Below are outward shift of the neighbours, maximum atomic spin moment and gap between filled and empty levels for 9 point defects in crystals that contain germanium. The values come from r2SCAN calculations run in VASP.

```
crystal,crystal structure,defect,mean outward shift of neighbours (Å),max. spin moment of an atom (μB),gap between filled and empty levels (eV)
CrGeTe3,–,"Te vacancy, sheet, cell of 29 atoms",-0.01,3.46,0.11
GeSn3O8,Immm,"Sn vacancy (site 2 of 2), cell of 23 atoms",0.08,0.69,0.07
SiGeSnN4,Imma,"Sn vacancy, cell of 27 atoms",0.20,0.37,0.33
Si2GeN4,P1,"N vacancy (site 6 of 16), cell of 27 atoms",-0.03,0.23,0.50
ZrSi3GeSnN8,R3m,"N vacancy (next to 1 Ge, 2 Si and 1 Zr), cell of 27 atoms",0.00,0.23,0.54
Si3Ge3N8,R3,"N vacancy (next to 1 Ge and 2 Si), cell of 27 atoms",-0.04,0.21,0.89
Si4GeSnN8,Pm,"N vacancy (site 7 of 8), cell of 27 atoms",0.02,0.19,0.23
Si5GeN8,Cc,"N vacancy (site 4 of 8), cell of 27 atoms",-0.07,0.18,1.11
Si9Ge,Cm,"Si vacancy (site 8 of 9), cell of 29 atoms",-0.09,0.18,0.00
```

Averaged over the 6 crystals that contain nitrogen, the maximum atomic spin moment comes to 0.23 μB. Over the others it comes to 1.44 μB. The table shows a tendency: a larger outward shift of the neighbours goes mostly with a larger maximum atomic spin moment. The tendency does not always hold. For the N vacancy in Si4GeSnN8, the outward shift of the neighbours is larger than for the N vacancy in Si2GeN4 (0.02 Å against -0.03 Å), and still its maximum atomic spin moment is smaller (0.19 μB against 0.23 μB).